We look at 10 crystals of space group R3m. The table gives their effective electron mass and minimum direct gap. The values were calculated in GPAW 26.7.0 with r2SCAN+D3(BJ). Before these calculations, the structures had been relaxed with PBE+D3(BJ). The mean atomic mass does not come from the calculations. It is found from the formula alone.

```
crystal    mean atomic mass (u)  electron mass (mₑ)  minimum direct gap (eV)
BiSbTeSe2                123.26                0.14                     0.56
AlAgPCl                   50.32                0.23                     0.93
HgPbS2                   117.98                0.24                     1.42
ZnSiN2                    30.37                0.25                     1.13
HgPbTe2                  165.75                0.25                     0.80
AlInPCl                   52.06                0.37                     1.57
GaS                       50.89                0.43                     2.14
HgPbSe2                  141.43                0.61                     0.85
LiAsNF                    28.72                0.63                     2.78
LiBiNF                    62.23                0.66                     2.04
```

Of all the crystals, LiBiNF has the largest effective electron mass. It is 0.66 mₑ. At the other end stands BiSbTeSe2, with 0.14 mₑ. Crystals with a larger effective electron mass mostly have a larger minimum direct gap as well. HgPbSe2 has a larger effective electron mass than HgPbS2 (0.61 mₑ against 0.24 mₑ). Yet its minimum direct gap is smaller: 0.85 eV against 1.42 eV. The tendency fails for HgPbTe2 and AlAgPCl too. For HgPbTe2, the effective electron mass is 0.25 mₑ. For AlAgPCl, it is 0.23 mₑ. So HgPbTe2 has the larger effective electron mass. But the minimum direct gap of HgPbTe2 is 0.80 eV, and that of AlAgPCl is 0.93 eV. The minimum direct gap of HgPbTe2 is therefore smaller. Going down the group in HgPbS2 0.24 mₑ, HgPbSe2 0.61 mₑ, HgPbTe2 0.25 mₑ, the effective electron mass does not follow a single trend. Split the table in two. The 3 crystals that contain nitrogen have a mean effective electron mass of 0.51 mₑ. The rest have 0.32 mₑ.